## Values of elastic constant C13 and Poisson's ratio for elemental crystals

The table lists the elastic constant C13 and Poisson's ratio of 15 elemental crystals, calculated with PBEsol in VASP.

| crystal | structure | C13 (GPa) | Poisson's ratio |
|---|---|---|---|
| Se | P3_221 | 28.62 | 0.22 |
| Se | P3_121 | 28.63 | 0.22 |
| Te | P3_221 | 33.77 | 0.24 |
| Te | P3_121 | 33.76 | 0.24 |
| Sb | R-3m | 27.66 | 0.24 |
| Y | hcp | 24.14 | 0.24 |
| Ti | P6/mmm | 57.84 | 0.27 |
| Mg | R-3m | 20.83 | 0.28 |
| Re | hcp | 245.86 | 0.30 |
| Zr | P6/mmm | 50.90 | 0.31 |
| Sn | P6/mmm | 12.09 | 0.32 |
| Ni | hcp | 143.46 | 0.33 |
| Al | I4/mmm | 62.35 | 0.33 |
| Pb | hcp | 33.81 | 0.39 |
| Rb | hcp | 1.50 | 0.39 |

In this table, the Poisson's ratio and the elastic constant C13 show no clear connection.